Using PET-MAD-S 1.6 within UPET, we calculated the minimum optical phonon frequency, maximum zone-centre phonon frequency without LO shift and volume per atom of 12 crystals of space group R-3m. The results are collected in the table.

| crystal | min. optical phonon at Γ (cm⁻¹) | max. phonon at Γ, no LO shift (cm⁻¹) | volume per atom (Å³) |
|---|---|---|---|
| CoPtO2 | 152.81 | 715.4 | 10.2 |
| Sc2Ga2InN5 | 87.35 | 688.2 | 10.8 |
| SrHfN2 | 102.70 | 621.3 | 14.1 |
| Hf2GaC | 105.78 | 594.8 | 16.2 |
| Zr3Hf2N5 | 86.63 | 505.8 | 12.0 |
| LiYF4 | −180.61 | 476.4 | 12.6 |
| RbLuF4 | 65.01 | 468.4 | 16.3 |
| Mg4SiGe | 114.24 | 293.1 | 21.3 |
| KSn2As2 | 35.88 | 203.1 | 28.1 |
| NaLuSe2 | 112.93 | 193.7 | 24.4 |
| InAgCl2 | 38.82 | 177.3 | 26.0 |
| AgBiSe2 | 58.86 | 154.8 | 24.9 |

Among the crystals considered, KSn2As2 has the largest volume per atom (28.1 Å³), while CoPtO2 has the smallest (10.2 Å³). Crystals with a higher maximum zone-centre phonon frequency without LO shift tend to have a smaller volume per atom.

This tendency is not without exceptions. Although SrHfN2 has the higher maximum zone-centre phonon frequency without LO shift (621.3 cm⁻¹ against 505.8 cm⁻¹ for Zr3Hf2N5), its volume per atom of 14.1 Å³ is larger than that of Zr3Hf2N5, 12.0 Å³. Likewise, Hf2GaC does not follow the trend when compared with LiYF4: its maximum zone-centre phonon frequency without LO shift is higher (594.8 cm⁻¹ against 476.4 cm⁻¹), whereas its volume per atom, at 16.2 Å³, is larger than the 12.6 Å³ of LiYF4. The mean volume per atom is 12.3 Å³ for the 3 crystals that contain nitrogen and 20.0 Å³ for all others. In the phonon table, negative frequencies denote imaginary modes, which indicate that the structure is not dynamically stable in this form.